Crystals that contain nitrogen: formation energies

The following table contains calculated values of the formation energies for 14 crystals that contain nitrogen. The calculations were carried out in GPAW with PBEsol. The mean atomic mass in the table is not a result of the calculations but follows from the formula.

| crystal | structure | formation energy (eV/atom) | mean atomic mass (u) |
|---|---|---|---|
| Zr7HfN8 | P2/m | −1.9610 | 58.1 |
| YScN2 | P4/mmm | −1.8869 | 40.5 |
| Zr2AlN3 | I4/mmm | −1.5932 | 41.9 |
| Hf4AlN3 | P6_3/mmc | −1.5422 | 97.9 |
| Zr3CN2 | P6_322 | −1.5295 | 52.3 |
| Ti2CN | P3m1 | −1.2223 | 30.4 |
| Ti8Al4CN3 | P-3m1 | −1.1442 | 34.1 |
| Ta4Nb2N3 | C2/m | −1.0730 | 105.7 |
| ScAl5In2N8 | P2/m | −0.9432 | 32.6 |
| ZrCu2N2 | P-3m1 | −0.5048 | 49.3 |
| AlB6Sb3N4 | Cm | −0.3535 | 36.7 |
| Ge3N4 | Fd-3m | −0.1242 | 39.1 |
| ScBN2 | P4/mmm | −0.0576 | 20.9 |
| Sb3Te3N | P-62m | 0.1606 | 108.9 |

The formation energy ranges from −1.9610 eV/atom for Zr7HfN8 to 0.1606 eV/atom for Sb3Te3N. In this set of crystals, the mean atomic mass shows no clear dependence on the formation energy. For Hf4AlN3 and Zr3CN2, the formation energy is almost equal (−1.5422 eV/atom and −1.5295 eV/atom), while the mean atomic mass is clearly not (97.9 u and 52.3 u).